We calculate the work function, mean nearest-neighbour distance and density of states near the Fermi level of 10 films that contain nickel with LDA, using SIESTA, and collect the results in the table below.

```
crystal,crystal structure,film,work function (eV),mean nearest-neighbour distance (Å),DOS within 0.2 eV of the Fermi level (states/eV per atom)
Ni3PtSi4(001),–,"11 Å, Pt at the surface",4.7,2.269,0.312
NiSi(001),–,"11 Å, Ni at the surface",4.4,2.249,0.377
NiPdSi2(100),P2_1,9.0 Å,5.0,2.338,0.383
Ni4Si3Ge(100),–,"10 Å, Ge at the surface",4.7,2.277,0.417
Zn2GaNi4Pb(110),–,"8 Å, Pb at the surface",4.3,2.418,0.581
NiGe(100),–,"8 Å, Ge at the surface",4.6,2.335,0.614
Zr2NiPt(001),–,"8 Å, Pt at the surface",4.1,2.602,0.913
FeNi(110),–,"9 Å, Fe at the surface",4.5,2.394,0.957
Ni3Cu2Ag(11-20),–,"7 Å, Ag at the surface",4.4,2.390,1.098
Ni3Cu2Ru(11-20),–,"7 Å, Ru at the surface",4.5,2.409,1.446
```

The density of states near the Fermi level and the mean nearest-neighbour distance follow a common tendency, with a higher density of states near the Fermi level generally going with a larger mean nearest-neighbour distance. Compared with Zn2GaNi4Pb(110), Ni3Cu2Ag(11-20) has a higher density of states near the Fermi level (1.098 states/eV per atom against 0.581 states/eV per atom) but a smaller mean nearest-neighbour distance (2.390 Å against 2.418 Å), contrary to the trend.